Calculated ionisation energy, minimum direct gap, electron affinity and surface energy for films with (001) faces

The ionisation energy, minimum direct gap, electron affinity and surface energy below were calculated for 8 films with (001) faces with PBEsol, using GPAW.

| crystal | crystal structure | film | ionisation energy (eV) | minimum direct gap (eV) | electron affinity (eV) | surface energy (J/m²) |
|---|---|---|---|---|---|---|
| CaBr2(001) | Pnnm | 4.3 Å | 7.4 | 4.828 | 2.6 | 0.23 |
| Na2S(001) | Pnma | 8.3 Å | 3.8 | 1.920 | 1.9 | 0.39 |
| GaAs(001) | Pa-3 | 10.4 Å | 4.8 | 0.554 | 4.2 | 0.54 |
| ZnP2(001) | P4_12_12 | 13.8 Å | 5.0 | 1.728 | 3.6 | 0.61 |
| MgGeO3(001) | C2/m | 18.7 Å | 6.4 | 2.675 | 3.8 | 0.67 |
| KVSe2(001) | C2/c | 5.2 Å | 4.0 | 0.229 | 3.7 | 0.77 |
| LuVO4(001) | I4_1/a | 8.2 Å | 7.4 | 2.529 | 4.9 | 0.77 |
| Al2SiO5(001) | Cmcm | 4.5 Å | 5.3 | 2.870 | 2.5 | 1.91 |

On the whole, the ionisation energy is higher where the minimum direct gap is larger. Compare Na2S(001) and GaAs(001): the minimum direct gap of Na2S(001) is larger (1.920 eV against 0.554 eV), but its ionisation energy is lower (3.8 eV against 4.8 eV). The largest minimum direct gap belongs to CaBr2(001) at 4.828 eV, the smallest minimum direct gap to KVSe2(001) at 0.229 eV.